# Calculated density of states near the Fermi level and defect formation energy of point defects in crystals that contain ruthenium

Using VASP at the PBEsol level, the density of states near the Fermi level and defect formation energy were computed for 11 point defects in crystals that contain ruthenium, and the table below reports them.

```
crystal     crystal structure                                                             defect  DOS within 0.4 eV of the Fermi level (states/eV per atom)  defect formation energy (eV)
Ru2WN3                   P3m1                         Ru vacancy (site 1 of 4), cell of 47 atoms                                                       0.53                           1.4
CoRuSi2Sb2                R3m  Ru-on-Sb antisite (next to 1 Co, 3 Ru and 6 Si), cell of 24 atoms                                                       0.47                           0.4
Al3Ru2                 I4/mmm               Al vacancy (next to 9 Al and 5 Ru), cell of 24 atoms                                                       0.46                           3.1
AlGaRu2                P4/mmm                                       Ru vacancy, cell of 31 atoms                                                       0.73                           1.2
RuRe                     R-3m                                Re-on-Ru antisite, cell of 32 atoms                                                       0.93                           0.1
RuO2                 P4_2/mnm                                   N interstitial, cell of 25 atoms                                                       0.56                           3.6
LaRu2Si2               I4/mmm                                       Ru vacancy, cell of 24 atoms                                                       0.56                           2.6
PtRu2                     R32                                       Pt vacancy, cell of 23 atoms                                                       1.08                           2.0
Al3CuRu                  I4mm                                   H interstitial, cell of 26 atoms                                                       0.33                           0.6
RuC2                     Pmmn                                       Ru vacancy, cell of 23 atoms                                                       0.48                           0.6
AlRu                CsCl type                                   H interstitial, cell of 33 atoms                                                       0.68                           0.2
```

Within this set of crystals, the defect formation energy does not depend on the density of states near the Fermi level in any evident manner. Of the crystals in the table, the N interstitial in RuO2 has the highest defect formation energy, at 3.6 eV, and the Re-on-Ru antisite in RuRe the lowest defect formation energy, at 0.1 eV.

The workflow considers neutral defects only, with energies for atoms taken from or given to the pure elements.